**Comparing crystals of three elements by band gap and effective electron mass**

In this example, VASP 6.6.1 and TPSS were used to calculate the band gap and effective electron mass for 7 crystals of three elements, and the results are collected in the table below. Before these calculations, the crystal structures had been relaxed with PBEsol. The mean atomic mass in the table is not a calculated result. It follows directly from the chemical formula.

```
crystal           band gap (eV)  electron mass (mₑ)  mean atomic mass (u)
Cd2Sb2O7 (Fd-3m)          0.657                 0.2                 52.76
MoTeO6 (I4/m)             0.933                 0.3                 39.94
Si3Sn2C5 (R3m)            0.624                 0.3                 38.17
YAl3O6 (R3)               5.196                 0.4                 26.58
Zn2SiO4 (I-42d)           2.915                 0.3                 31.83
Li3BiO4 (Pmn2_1)          1.514                 0.5                 36.72
Al4As3P (Pmm2)            1.370                 0.3                 45.46
```

Among these crystals, YAl3O6 has the largest band gap (5.196 eV). The smallest value, 0.624 eV, is found for Si3Sn2C5. As a general pattern, the band gap tends to be smaller where the mean atomic mass is higher. Some crystals may not follow it. Exceptions do occur, such as Al4As3P compared with Si3Sn2C5. With 45.46 u against 38.17 u, Al4As3P has the higher mean atomic mass, but its band gap (1.370 eV) is larger than that of Si3Sn2C5 (0.624 eV).